# Computed maximum zone-centre phonon frequency without LO shift, bulk modulus and band gap across crystals of space group Imm2

For 6 crystals of space group Imm2 I computed the maximum zone-centre phonon frequency without LO shift, bulk modulus and band gap with PBEsol in VASP 6.6.1, and the results are collected in the table below. Unlike the other columns, the mean atomic mass is simply worked out from the formula.

```
crystal    max. phonon at Γ, no LO shift (cm⁻¹)  bulk modulus (GPa)  mean atomic mass (u)  band gap (eV)
Ga3In2Sb5                                213.33               47.37                   105           0.00
Hg3TeSeS                                 219.35               50.11                   140           0.00
CdHg2Te2S                                235.92               46.77                   133           0.00
Si3Ge2Sn                                 452.71               73.36                    58           0.21
Si5Ge                                    499.38               89.57                    36           0.44
In2BAsP2                                 698.37               80.39                    63           0.23
```

On the whole, a higher bulk modulus goes along with a larger band gap in this set.